**Table of minimum optical phonon frequency, maximum zone-centre phonon frequency without LO shift and volume per atom for crystals that contain lanthanum**

Here are minimum optical phonon frequency, maximum zone-centre phonon frequency without LO shift and volume per atom for 10 crystals that contain lanthanum. The calculations used SevenNet-l3i5 and were carried out in SevenNet.

| crystal | structure | min. optical phonon at Γ (cm⁻¹) | max. phonon at Γ, no LO shift (cm⁻¹) | volume per atom (Å³) |
|---|---|---|---|---|
| LaZn2B | P6_222 | -30.34 | 550 | 18.443 |
| LaHo3N4 | Pm-3m | 78.03 | 420 | 15.621 |
| NaLaRu2O6 | P4/mmm | -74.87 | 637 | 12.429 |
| KLaZr2O6 | I-42m | -105.54 | 765 | 14.316 |
| La2LuAlO6 | Cm | -113.58 | 593 | 14.781 |
| CaLaSn2O6 | R32 | -119.39 | 427 | 14.169 |
| La4N2O3 | Pnnm | -35.87 | 537 | 17.663 |
| Sr2LaNbO6 | P4/mmm | -315.46 | 750 | 16.420 |
| LaLuAl2O6 | I-42m | -153.54 | 726 | 10.576 |
| LaAu | Cmcm | 36.89 | 101 | 28.137 |

A higher maximum zone-centre phonon frequency without LO shift tends to go with a lower minimum optical phonon frequency. Compare NaLaRu2O6 with CaLaSn2O6. The maximum zone-centre phonon frequency without LO shift of NaLaRu2O6, 637 cm⁻¹, is higher than the 427 cm⁻¹ of CaLaSn2O6. The minimum optical phonon frequency of NaLaRu2O6, -74.87 cm⁻¹, is higher than the -119.39 cm⁻¹ of CaLaSn2O6. This goes against the tendency. For the 7 crystals that contain oxygen, the maximum zone-centre phonon frequency without LO shift averages 634 cm⁻¹. For all others it averages 357 cm⁻¹.

Phonon frequencies below zero in this table are imaginary frequencies written as negative numbers. Such a frequency shows that the structure is not stable as given.